**Computed mean nearest-neighbour distance and maximum zone-centre phonon frequency without LO shift for crystals of space group Pmm2**

Using PBE in VASP 6.6.1, we calculated the mean nearest-neighbour distance and maximum zone-centre phonon frequency without LO shift of 15 crystals of space group Pmm2, and the results are collected in the table below.

```
crystal      mean nearest-neighbour distance (Å)  max. phonon at Γ, no LO shift (cm⁻¹)
Ba2TiSnO6                                 2.1547                                 647.8
MgHf2Nb                                   3.0155                                 258.7
Mg2Cd2TeSe3                               2.6489                                 274.4
ScAl3N4                                   1.9320                                 726.1
AlSb3As4                                  2.6526                                 283.8
ZrTiPb2O6                                 2.0497                                 718.0
HfTiPb2O6                                 2.0490                                 701.6
ZrSnPb2O6                                 2.1483                                 721.0
KLaSn2O6                                  2.2060                                 699.0
GaTlAsP                                   2.5055                                 291.4
Ba2Li2AsP                                 2.8505                                 359.0
CdAg2Pb                                   3.0127                                 121.1
Sr2TiSnO6                                 2.1089                                 731.4
Nb2CN                                     2.2431                                 600.5
Al4As3P                                   2.4360                                 403.4
```

For maximum zone-centre phonon frequency without LO shift, Sr2TiSnO6 sits at the upper end of the table with 731.4 cm⁻¹ and CdAg2Pb at the lower end with 121.1 cm⁻¹. On the whole, crystals with a higher maximum zone-centre phonon frequency without LO shift have a smaller mean nearest-neighbour distance, though the rule is not strict.

The comparison of ZrSnPb2O6 with HfTiPb2O6 goes against the trend. With 721.0 cm⁻¹ to 701.6 cm⁻¹, ZrSnPb2O6 has the higher maximum zone-centre phonon frequency without LO shift, but with 2.1483 Å to 2.0490 Å, its mean nearest-neighbour distance is the larger of the two. If the table is split in two, the 6 crystals that contain oxygen average 703.1 cm⁻¹ in maximum zone-centre phonon frequency without LO shift, while the remaining ones average 368.7 cm⁻¹.